# Table of Debye temperature, density of states near the Fermi level and Young's modulus for elemental crystals

Calculated Debye temperature, density of states near the Fermi level and Young's modulus for 9 elemental crystals. Method: r2SCAN+rVV10. Code: VASP 6.6.1.

```
crystal  structure  elastic Debye temperature (K)  DOS within 0.2 eV of the Fermi level (states/eV per atom)  Young's modulus (GPa)
Te            Pmma                         116.19                                                       0.52                   22.3
Pb         diamond                         104.06                                                       0.24                   26.2
Sn         diamond                         213.10                                                       0.03                   63.3
Al             hcp                         439.28                                                       0.38                   82.7
Cu             fcc                         378.61                                                       0.28                  161.8
Ni             hcp                         481.63                                                       1.51                  244.9
Mo             bcc                         477.01                                                       0.57                  340.2
W              bcc                         383.37                                                       0.39                  419.6
Os             hcp                         482.02                                                       0.57                  693.0
```

Density of states near the Fermi level and Debye temperature tend to rise together here. There are exceptions. Te and Al go against this. Density of states near the Fermi level: 0.52 states/eV per atom for Te, 0.38 states/eV per atom for Al. Debye temperature: 116.19 K for Te, 439.28 K for Al. So Te has the higher density of states near the Fermi level but the lower Debye temperature.